**The band gap on the k-point mesh and maximum atomic spin moment of crystals that contain oxygen**

Using VASP and the r2SCAN method, we computed the band gap on the k-point mesh and maximum atomic spin moment for 16 crystals that contain oxygen, and the table gathers them in one place. The crystal structures used here had been relaxed beforehand with a different method, PBE+U. A gap below 0.1 eV counts as zero.

```
crystal      structure  gap on the k-point mesh (eV)  max. spin moment of an atom (μB)
Li3Cr2NiO6        C2/m                          0.00                              2.69
TaNbCo2O7         Ima2                          0.97                              2.67
CoCuGeO4          Imma                          0.00                              2.82
VCuGe2O6          C2/c                          0.34                              2.06
Ba3VMn2O9         R-3m                          0.00                              3.31
LiCoPO4           Pnma                          1.66                              2.71
Ca4ZrMn3O12       Amm2                          0.00                              2.76
V2CrFeO8          C2/m                          1.09                              4.11
La4CrCuO8       P4/mmm                          0.00                              3.46
Na7V2Co3O12         C2                          0.00                              2.65
Cr2Tl3SbO6        C2/m                          0.00                              2.90
VMn2O5            C2/c                          0.00                              3.84
V2Fe2Sb2O9      P2_1/c                          0.47                              4.07
SrMn3Cr4O12       Im-3                          0.00                              3.84
Cs3V2O2F7         C2/c                          1.76                              1.06
Ca5VNi2O10      I4/mmm                          0.00                              1.13
```

Knowing the band gap on the k-point mesh of a crystal here tells us little about its maximum atomic spin moment. Of all the crystals in the table, V2CrFeO8 has the largest maximum atomic spin moment, at 4.11 μB, and Cs3V2O2F7 has the smallest, at 1.06 μB.